Computed distance to the site's neighbours and change in volume per atom of nickel-doped crystals

For this part of the report, 13 nickel-doped crystals were calculated with SevenNet-0 in SevenNet 0.13.0, and their distance to the site's neighbours and change in volume per atom are given in the table.

| crystal | crystal structure | defect | mean distance to neighbours (Å) | change in volume (%) |
|---|---|---|---|---|
| MgBe8CdCu2 | P-4m2 | Ni-doped, cell of 48 atoms | 2.604 | -0.4 |
| Hf2Cu | I4/mmm | Ni-doped, −0.8% biaxial strain in the (001) plane, cell of 27 atoms | 2.917 | -0.2 |
| BiFeO3 | R3c | Ni-doped, cell of 30 atoms | 2.124 | -0.1 |
| LaCrO3 | R-3c | Ni-doped, cell of 30 atoms | 2.070 | 0.0 |
| FeCo2Si | Heusler | Ni-doped, cell of 32 atoms | 2.444 | 0.1 |
| VCu3Se4 | P-43m | Ni-doped, cell of 32 atoms | 2.352 | -0.8 |
| Mg3Zn2CdO6 | P3m1 | Ni-doped, cell of 36 atoms | 2.020 | -0.2 |
| InCuSe2 | I-42d | Ni-doped, cell of 32 atoms | 2.372 | -0.4 |
| ZrTi2Cr2N5 | R3m | Ni-doped, cell of 40 atoms | 2.075 | -2.4 |
| BaSi2 | Pnma | Ni-doped, cell of 24 atoms | 2.385 | -1.7 |
| SiC | P6_3mc | Ni-doped, cell of 32 atoms | 1.926 | -0.3 |
| FeSb3 | Im-3 | Ni-doped, cell of 32 atoms | 2.588 | 0.2 |
| GaFeCo2 | Heusler | Ni-doped, cell of 32 atoms | 2.489 | 0.1 |

The distance to the site's neighbours ranged from 1.926 Å for Ni-doped SiC to 2.917 Å for Ni-doped Hf2Cu. I looked for a link between change in volume per atom and distance to the site's neighbours but found none that was clear in these data. Splitting the table into the 3 crystals that contain oxygen and the rest gave a mean distance to the site's neighbours of 2.071 Å for the first group and 2.415 Å for the second.